The table below lists the maximum shift of a host atom, outward shift of the neighbours, gap between filled and empty levels and defect formation energy of 13 point defects in crystals that contain sulfur. All values were calculated with r2SCAN+D4 in the unnamed code.

```
crystal      crystal structure                                                                             defect  max. shift of a host atom (Å)  mean outward shift of neighbours (Å)  gap between filled and empty levels (eV)  defect formation energy (eV)
Zn3Hg2SeS4                 R3m                         Se-on-S antisite (next to 1 Hg and 3 Zn), cell of 30 atoms                          0.130                                   0.1                                       0.7                          0.21
CdSbS2Br                  C2/m                                                       Sb vacancy, cell of 29 atoms                          0.810                                   0.1                                       0.0                          3.67
Al2S3                     R-3c                                                       Al vacancy, cell of 39 atoms                          0.200                                   0.1                                       0.0                          3.46
Zn3HgS4                     Pm  Zn vacancy (site 3 of 3), +2% biaxial strain in the (010) plane, cell of 31 atoms                          0.167                                   0.0                                       0.0                          4.31
KBiS2                     R-3m                                                        S vacancy, cell of 27 atoms                          0.193                                   0.0                                       1.3                          2.61
MgCd5S6                   P3m1                                         Cd vacancy (site 3 of 5), cell of 47 atoms                          0.098                                  −0.1                                       0.0                          4.64
In4TeSe2S                 P3m1                                  Se-on-Te antisite (site 2 of 2), cell of 48 atoms                          0.082                                  −0.1                                       0.6                         −0.62
Zn4Cd2Te3S3                 Cm                                         Te vacancy (site 1 of 3), cell of 35 atoms                          1.198                                  −0.1                                       1.5                          2.86
Zn7Te4S3                  Imm2                                          S vacancy (site 1 of 2), cell of 27 atoms                          0.775                                  −0.1                                       1.1                          4.03
Ga3InS4                   P3m1                                          S vacancy (site 3 of 4), cell of 31 atoms                          0.141                                  −0.1                                       0.6                          3.61
In4Te2SeS                 P3m1                                                        S vacancy, cell of 31 atoms                          0.197                                  −0.2                                       0.4                          3.07
Ga3In2P3S3                Pmm2                                         P vacancy (next to 4 Ga), cell of 32 atoms                          0.555                                  −0.2                                       0.0                          3.86
Zn2Cd2SeS3                P3m1                                        Se vacancy (next to 4 Cd), cell of 47 atoms                          0.583                                  −0.6                                       1.6                          2.13
```

The maximum shift of a host atom spans from 0.082 Å for the Se-on-Te antisite in In4TeSe2S to 1.198 Å for the Te vacancy in Zn4Cd2Te3S3. The gap between filled and empty levels and the maximum shift of a host atom show no clear relation in this table. A mean maximum shift of a host atom of 0.672 Å is found for the 4 crystals that contain cadmium, compared with 0.271 Å for all others.